For 11 crystals of space group Amm2, the band gap and effective hole mass shown below come from calculations with r2SCAN, run in VASP.

| crystal | band gap (eV) | hole mass (mₑ) |
|---|---|---|
| Al2Ga2SbAs3 | 0.48 | 0.172 |
| Al2Ga2SbP3 | 0.52 | 0.215 |
| AlInB2P4 | 0.66 | 0.296 |
| Al3GaSb2As2 | 0.78 | 0.176 |
| Sc6AlGa3N10 | 0.80 | 0.336 |
| NaLiTa2Se6 | 1.22 | 0.849 |
| Mg2CdHgSeS3 | 1.56 | 0.468 |
| NbAlSn2O6 | 1.76 | 0.532 |
| Ga3AlN4 | 2.66 | 0.458 |
| ZrSiPb2O6 | 2.79 | 0.502 |
| MgSiP2O8 | 4.35 | 2.406 |

- Where the effective hole mass is larger, the band gap is mostly larger too.
- NaLiTa2Se6 and Ga3AlN4 go against this tendency. NaLiTa2Se6 has the larger effective hole mass (0.849 mₑ against 0.458 mₑ), yet its band gap is smaller than that of Ga3AlN4: 1.22 eV compared with 2.66 eV.
- Looking at band gap alone, MgSiP2O8 leads with 4.35 eV, and Al2Ga2SbAs3 trails with 0.48 eV.